Calculated quantities: band gap and effective electron mass. Set: 8 crystals of 5 elements. Method: LDA. Program: GPAW. The crystal structures were relaxed beforehand with PBE.

| crystal | structure | band gap (eV) | electron mass (mₑ) |
|---|---|---|---|
| KLaMgMoO6 | F-43m | 1.9 | 1.00 |
| Li4NbBi2SbO12 | Imm2 | 0.5 | 0.62 |
| TaNbAl2N4O2 | P1 | 2.8 | 3.04 |
| NaLaMgMoO6 | F-43m | 1.8 | 0.97 |
| Ba4ZrHf2TiO12 | I4mm | 2.6 | 0.70 |
| KLaMgWO6 | F-43m | 2.5 | 1.11 |
| MgZn2CdTe3Se | Pm | 0.7 | 0.08 |
| Al4Ga2SbAs4P | C222 | 0.9 | 0.08 |

Band gap ranges from 0.5 eV for Li4NbBi2SbO12 to 2.8 eV for TaNbAl2N4O2. On the whole, effective electron mass follows band gap. Entries with a larger band gap mostly show a larger effective electron mass. Compare Ba4ZrHf2TiO12 (band gap 2.6 eV, effective electron mass 0.70 mₑ) with KLaMgMoO6 (band gap 1.9 eV, effective electron mass 1.00 mₑ). Here the crystal with the larger band gap has the smaller effective electron mass.